## Table of electronic permittivity and effective hole mass for crystals that contain chlorine

I calculated the electronic permittivity and effective hole mass of 12 crystals that contain chlorine with PBE, using the unnamed plane-wave code, and collected the results in the table below. The column with the mean atomic mass comes from the formulas, not from the calculations.

```
crystal       structure  electronic relative permittivity  hole mass (mₑ)  mean atomic mass (u)
In4BrCl3             Cm                             5.930           0.452                 80.69
SiPb2N2Cl2         C2/m                             5.201           1.326                 77.34
Cs2HgPdICl5        I4mm                             4.599           0.641                 87.70
In2Ag2IBr2Cl       P4mm                             4.570           0.805                 95.94
Cs2Pb2I3Cl3       P-4m2                             4.537           0.266                116.73
GeSnPb2Cl8           Pm                             4.079           2.405                 74.11
PbCl2            rutile                             4.015           1.349                 92.70
KSn2Cl5          I4/mcm                             3.878           1.691                 56.72
CsKSn4Cl10         I422                             3.745           1.975                 62.58
GePbCl4          Pmn2_1                             3.662           2.326                 70.27
Sr2SiN2Cl2         C2/m                             3.542           2.071                 43.18
BaClF            P4/nmm                             2.918           1.679                 63.93
```

In this table In4BrCl3 reaches the highest electronic permittivity, 5.930, while BaClF has the lowest electronic permittivity, 2.918. On the whole, a larger effective hole mass goes with a lower electronic permittivity in this table. Against this tendency, the electronic permittivity of GeSnPb2Cl8 (4.079) is higher than that of BaClF (2.918), although GeSnPb2Cl8 has a larger effective hole mass (2.405 mₑ against 1.679 mₑ). The tendency likewise fails for SiPb2N2Cl2 against Cs2Pb2I3Cl3. The effective hole mass is larger for SiPb2N2Cl2 (1.326 mₑ) than for Cs2Pb2I3Cl3 (0.266 mₑ), while the electronic permittivity is higher for SiPb2N2Cl2 (5.201) than for Cs2Pb2I3Cl3 (4.537). Some of the crystals in this data set exist only on paper, and calculations like these do not show which of them can be made.